## Band gaps: crystals that contain oxygen

We calculated the band gaps of 6 crystals that contain oxygen with LDA, using GPAW. The table collects the results. The geometries come from an earlier relaxation with PBE, not from the method used for the values. Mean atomic mass comes straight from the formula, not from the calculations.

```
crystal            mean atomic mass (u)  band gap (eV)
LaLuO3 (C2/m)                      72.4            3.7
TaNO (P2_1/c)                      70.3            1.8
HfO2 (P4_2/nmc)                    70.2            4.5
Zr2HfTiO8 (Cmmm)                   44.7            2.4
Sr2TiSnO6 (Fm-3m)                  43.8            3.0
SiGeO4 (P-42_1m)                   27.5            2.5
```

In this table the mean atomic mass and the band gap show no clear relation. Same mean atomic mass within a small margin, 70.3 u for TaNO and 70.2 u for HfO2, but a clear gap in band gap: 1.8 eV and 4.5 eV. The band gap ranges from 1.8 eV for TaNO up to 4.5 eV for HfO2.